The table below lists the work function and density of states near the Fermi level of 7 films that contain tantalum. All values were calculated with HSE06 in the unnamed code. For the relaxation of the crystal structures, which was done before these calculations, r2SCAN had been used.

```
crystal           crystal structure   film  work function (eV)  DOS within 0.2 eV of the Fermi level (states/eV per atom)
TaSn2(101)                   I4/mcm  8.6 Å               4.332                                                       0.35
Ta8Au(110)                   I4/mmm  6.8 Å               4.796                                                       0.89
Ta2N(11-20)                   P-31m  7.9 Å               3.926                                                       0.38
TiTa4Mo5(110)                P4/mmm  9.0 Å               4.756                                                       0.67
Ta3WMo2(101)                 P4/mmm  9.1 Å               3.765                                                       0.63
TaAl5Rh4(110)                P4/mmm  8.3 Å               4.566                                                       0.39
Zr2TaSiC4(11-20)               P3m1  8.5 Å               3.114                                                       0.22
```

Of all crystals in the table, Ta8Au(110) has the largest work function, 4.796 eV, while Zr2TaSiC4(11-20) has the smallest work function, 3.114 eV. It can be seen that density of states near the Fermi level and work function mostly rise together: the crystals with a higher density of states near the Fermi level usually have a larger work function. Not all crystals follow the trend, as Ta3WMo2(101) and TaSn2(101) show. The density of states near the Fermi level is higher for Ta3WMo2(101) (0.63 states/eV per atom versus 0.35 states/eV per atom), but the work function of Ta3WMo2(101), 3.765 eV, is smaller than that of TaSn2(101), 4.332 eV.